Here are 11 niobium vacancies. For each I give the maximum shift of a host atom and density of states near the Fermi level as I calculated them at the r2SCAN level with the unnamed plane-wave code.

```
crystal    crystal structure                                                                  defect  max. shift of a host atom (Å)  DOS within 0.4 eV of the Fermi level (states/eV per atom)
ScNbC2                  R-3m  Nb vacancy, −0.5% biaxial strain in the (0001) plane, cell of 27 atoms                           0.13                                                        0.3
NbB2                  P6/mmm                                            Nb vacancy, cell of 23 atoms                           0.05                                                        0.2
TiTaNb2C4               P2/m                              Nb vacancy (site 1 of 2), cell of 31 atoms                           0.09                                                        0.3
Nb3WSi8                 Immm                              Nb vacancy (site 2 of 2), cell of 35 atoms                           0.05                                                        0.4
NbCuPd6               P4/mmm                                            Nb vacancy, cell of 31 atoms                           0.03                                                        0.9
TiNb                    Cmmm                                            Nb vacancy, cell of 31 atoms                           0.24                                                        1.5
Nb3AlC2             P6_3/mmc                              Nb vacancy (3-fold site), cell of 47 atoms                           0.10                                                        0.3
Ta7Nb9                 Pm-3m                             Nb vacancy (next to 8 Nb), cell of 31 atoms                           0.17                                                        1.2
NbVO4                 I4_1md                                            Nb vacancy, cell of 35 atoms                           0.31                                                        0.1
Nb4WCN4                 P3m1                              Nb vacancy (site 2 of 4), cell of 39 atoms                           0.24                                                        0.1
ZrNb3C4                 R-3m                              Nb vacancy (site 2 of 2), cell of 31 atoms                           0.07                                                        0.3
```

Density of states near the Fermi level and maximum shift of a host atom don't seem to be connected here in any obvious way.